### Maximum gap near the Fermi level and distance to the site's neighbours of point defects in crystals that contain silicon

Unnamed-code calculations at the HSE06 level were carried out for 9 point defects in crystals that contain silicon, and the resulting maximum gap near the Fermi level and distance to the site's neighbours are tabulated below.

```json
[
  {"crystal": "Ag2HgSiSe2S2", "crystal structure": "C2", "defect": "O-doped, cell of 32 atoms", "max. gap near the Fermi level (eV)": 1.192, "mean distance to neighbours (Å)": 1.5835},
  {"crystal": "Si3N4", "crystal structure": "P31c", "defect": "Pd-doped, cell of 28 atoms", "max. gap near the Fermi level (eV)": 2.366, "mean distance to neighbours (Å)": 1.9695},
  {"crystal": "SiN2", "crystal structure": "Pa-3", "defect": "Zn-doped, cell of 48 atoms", "max. gap near the Fermi level (eV)": 5.134, "mean distance to neighbours (Å)": 2.0014},
  {"crystal": "In2Si2O7", "crystal structure": "C2/m", "defect": "Ag-doped, cell of 33 atoms", "max. gap near the Fermi level (eV)": 2.345, "mean distance to neighbours (Å)": 2.1793},
  {"crystal": "SiC", "crystal structure": "P6_3mc", "defect": "6.25% As", "max. gap near the Fermi level (eV)": 0.782, "mean distance to neighbours (Å)": 2.2184},
  {"crystal": "Si2N2O", "crystal structure": "Cmc2_1", "defect": "25% Sb", "max. gap near the Fermi level (eV)": 2.256, "mean distance to neighbours (Å)": 2.4626},
  {"crystal": "SiGe9", "crystal structure": "I-4", "defect": "Sn-doped, cell of 40 atoms", "max. gap near the Fermi level (eV)": 0.788, "mean distance to neighbours (Å)": 2.5935},
  {"crystal": "WSi2", "crystal structure": "P6_222", "defect": "Sn-doped, cell of 27 atoms", "max. gap near the Fermi level (eV)": 0.326, "mean distance to neighbours (Å)": 2.7041},
  {"crystal": "Sr3SiO", "crystal structure": "Imma", "defect": "Sn-doped, cell of 40 atoms", "max. gap near the Fermi level (eV)": 0.545, "mean distance to neighbours (Å)": 3.6150}
]
```

- The largest distance to the site's neighbours in the table is found for Sn-doped Sr3SiO (3.6150 Å), the smallest for O-doped Ag2HgSiSe2S2 (1.5835 Å).
- The maximum gap near the Fermi level is mostly smaller where the distance to the site's neighbours is larger.
- An exception is formed by Zn-doped SiN2 and O-doped Ag2HgSiSe2S2: the distance to the site's neighbours of Zn-doped SiN2 (2.0014 Å) is larger than that of O-doped Ag2HgSiSe2S2 (1.5835 Å), yet its maximum gap near the Fermi level (5.134 eV) is larger than that of O-doped Ag2HgSiSe2S2 (1.192 eV).